### Crystals of space group P-6m2: elastic constant C13 and Poisson's ratio

Calculations with PET-OMat-S+D3(BJ) in UPET supply the elastic constant C13 and Poisson's ratio of 11 crystals of space group P-6m2, which the following table sets side by side. The mean atomic mass does not come from the calculations. It follows directly from the chemical formula.

```
crystal	C13 (GPa)	mean atomic mass (u)	Poisson's ratio
Al2SeS	11	41.2	0.254
LaLuO3	50	72.4	0.360
InS	13	73.4	0.249
Ga2TeS	4	74.8	0.202
La2Se2S	12	93.6	0.396
InSe	14	96.9	0.281
AlInTe2	12	99.3	0.264
MoTeSe	20	100.8	0.240
WMoTe2Se2	18	115.5	0.238
GaTlTeSe	12	120.2	0.263
InTe	13	121.2	0.275
```

Between Ga2TeS, at 4 GPa, and LaLuO3, at 50 GPa, lie the elastic constants C13 of all the other crystals. This set of crystals reveals no clear connection between the mean atomic mass and the elastic constant C13. The series InS 13 GPa, InSe 14 GPa, InTe 13 GPa shows no steady trend in the elastic constant C13 down the group.